For 7 crystals of space group Ama2, the lattice parameter b, volume per atom and density shown below come from calculations with PET-OMat-S+D3(BJ), run in UPET. Of all the numbers in the table, only the mean atomic mass is fixed by the formula instead of calculated.

| crystal | b (Å) | volume per atom (Å³) | mean atomic mass (u) | density (g/cm³) |
|---|---|---|---|---|
| Cu2HgSiTe4 | 8.58 | 27.5 | 108.3 | 6.5 |
| CdCu2SiTe4 | 8.57 | 27.4 | 97.2 | 5.9 |
| SrAlInS4 | 10.32 | 24.1 | 51.1 | 3.5 |
| Ga2SnO4 | 9.48 | 15.1 | 46.0 | 5.1 |
| YAlIn2N4 | 6.93 | 14.8 | 50.2 | 5.6 |
| CrO3 | 8.59 | 14.6 | 25.0 | 2.8 |
| Mg2SiSnN4 | 6.65 | 12.2 | 31.4 | 4.3 |

Looking at volume per atom alone, Cu2HgSiTe4 leads with 27.5 Å³, and Mg2SiSnN4 trails with 12.2 Å³. As a rule, volume per atom and mean atomic mass rise together in this table. The tendency has exceptions, among them Ga2SnO4 and YAlIn2N4. Although the volume per atom of Ga2SnO4 is larger, at 15.1 Å³ against 14.8 Å³, its mean atomic mass is lower: 46.0 u against 50.2 u.